For each of 8 single layers, the band gap, ionisation energy and electron affinity given in the table were obtained from HSE06@PBE calculations carried out with GPAW 26.7.0. The crystal structures used in these calculations had previously been relaxed with PBE+D3(BJ).

```
crystal,band gap (eV),ionisation energy (eV),electron affinity (eV)
WSe2,2.19,5.286,3.1
Bi4Te4SeS,1.44,5.684,4.2
In2PBr,0.64,5.785,5.1
ZrHf3Se7S,1.31,6.018,4.7
ZnPS3,3.38,6.720,3.3
BiClO,3.78,8.171,4.4
Cd2HgCl6,4.21,8.646,4.4
ZrHfO4,6.43,9.063,2.6
```

Crystals with a higher ionisation energy tend to have a larger band gap as well, although the trend is not without exceptions. In2PBr and WSe2 go against this tendency. In2PBr has the higher ionisation energy of the two (5.785 eV against 5.286 eV). Yet its band gap is smaller: 0.64 eV against 2.19 eV.

Of all entries, ZrHfO4 has the largest band gap and In2PBr the smallest band gap, at 6.43 eV and 0.64 eV respectively. Taking separately the 3 crystals that contain selenium, one finds a mean band gap of 1.65 eV for them and of 3.69 eV for the rest.